## The ionisation energy, electron affinity and minimum direct gap of films that contain nitrogen

VASP was used with SCAN to calculate the ionisation energy, electron affinity and minimum direct gap of 8 films that contain nitrogen. The table gives the results. The structures used here come from an earlier relaxation with r2SCAN.

\begin{tabular}{lrrrrr}
\hline
crystal & crystal structure & film & ionisation energy (eV) & electron affinity (eV) & minimum direct gap (eV) \\
\hline
YN(110) & rock salt & 10.3 Å & 2.97 & 2.0 & 1.0 \\
NbN(110) & I4\_1md & 7.1 Å & 2.79 & 2.6 & 0.2 \\
Sc2InN3(10-10) & P-3m1 & 11.1 Å & 3.76 & 3.3 & 0.5 \\
Al3InN4(010) & Cm & 8.0 Å & 5.57 & 3.7 & 1.9 \\
B3P2N(100) & Imm2 & 7.5 Å & 5.84 & 4.6 & 1.5 \\
Ge2SiN4(010) & P2\_1/m & 6.0 Å & 6.42 & 4.8 & 1.6 \\
InN(10-10) & wurtzite & 12.3 Å & 5.27 & 5.0 & 0.3 \\
Ge2SnN4(010) & P2\_1/m & 8.0 Å & 6.00 & 5.6 & 0.4 \\
\hline
\end{tabular}

The ionisation energy tends to follow the electron affinity. It is mostly higher where the electron affinity is larger. InN(10-10) is an exception. Its electron affinity is larger than that of B3P2N(100), 5.0 eV against 4.6 eV. Yet its ionisation energy is lower, 5.27 eV against 5.84 eV. The ionisation energy is highest for Ge2SiN4(010) and lowest for NbN(110). The values are 6.42 eV and 2.79 eV.